Calculated density and volume per atom for crystals that contain cadmium

We calculated density and volume per atom for 9 crystals that contain cadmium. The method was r2SCAN, and the program was VASP. No calculation was needed for the mean atomic mass. The formula gives it.

<table>
<tr><th>crystal</th><th>structure</th><th>mean atomic mass (u)</th><th>density (g/cm³)</th><th>volume per atom (Å³)</th></tr>
<tr><td>Mg2ZnCdO4</td><td>P3m1</td><td>36.3</td><td>4.67</td><td>12.9</td></tr>
<tr><td>MgCdO2</td><td>P4/mmm</td><td>42.2</td><td>6.02</td><td>11.6</td></tr>
<tr><td>MgZn2CdS4</td><td>P3m1</td><td>49.5</td><td>3.78</td><td>21.7</td></tr>
<tr><td>ZnCd3O4</td><td>Pm-3m</td><td>58.3</td><td>7.77</td><td>12.5</td></tr>
<tr><td>Cd3SeS2</td><td>C2/m</td><td>80.1</td><td>6.25</td><td>21.3</td></tr>
<tr><td>Zn3CdTe4</td><td>Pm-3m</td><td>102.4</td><td>6.85</td><td>24.8</td></tr>
<tr><td>Cd3TeSe2</td><td>P3m1</td><td>103.8</td><td>5.57</td><td>31.0</td></tr>
<tr><td>Cd4PbSe5</td><td>C2/m</td><td>105.2</td><td>7.22</td><td>24.2</td></tr>
<tr><td>Cd2Pb3Te2Se3</td><td>C2/m</td><td>133.9</td><td>7.67</td><td>29.0</td></tr>
</table>

Of all entries, Cd3TeSe2 has the largest volume per atom (31.0 Å³). MgCdO2 has the smallest (11.6 Å³). Crystals with a larger volume per atom mostly have a higher mean atomic mass as well. The tendency does not hold for Mg2ZnCdO4 and MgCdO2. Mg2ZnCdO4 has a larger volume per atom (12.9 Å³ vs. 11.6 Å³). Its mean atomic mass is nonetheless lower (36.3 u vs. 42.2 u). For the 3 crystals that contain oxygen, the mean volume per atom is 12.3 Å³. For the rest it is 25.3 Å³.